The values in the table are computed ones: the volume per atom, Debye temperature and shear modulus of 10 crystals of space group P-43m, from PBE runs in Quantum ESPRESSO. We list the mean atomic mass as well, but it is fixed by the formula and not computed in these runs.

```
crystal   volume per atom (Å³)  mean atomic mass (u)  elastic Debye temperature (K)  shear modulus (GPa)
GaAl3N4                  10.92                  25.8                         805.57                114.9
GaB3P4                   13.83                  28.3                         777.22                110.0
Al4P3N                   17.71                  26.9                         600.98                 56.4
Ga3InP4                  22.20                  56.0                         380.92                 44.0
Zn3CdO4                  13.37                  46.6                         332.89                 32.0
In4AsP3                  27.26                  78.4                         274.12                 29.6
ZnCd3O4                  15.73                  58.3                         253.34                 21.9
Zn4TeSe3                 24.99                  78.3                         251.32                 25.4
Mg3ZnSe4                 26.06                  56.8                         250.98                 18.0
Hg4TeSe3                 32.27                 145.9                         138.48                 13.0
```

Most crystals with a higher Debye temperature also show a higher shear modulus, but this holds as a tendency rather than a rule. The tendency does not hold for ZnCd3O4 and Zn4TeSe3. The Debye temperature of ZnCd3O4 is higher, 253.34 K compared with 251.32 K, but its shear modulus, 21.9 GPa, is lower than that of Zn4TeSe3, 25.4 GPa. Sorted from the highest Debye temperature to the lowest Debye temperature, the list starts with GaAl3N4 at 805.57 K and ends with Hg4TeSe3 at 138.48 K. If we split the table into the 3 crystals that contain gallium and the rest, the mean Debye temperature comes out at 654.57 K and 300.30 K respectively.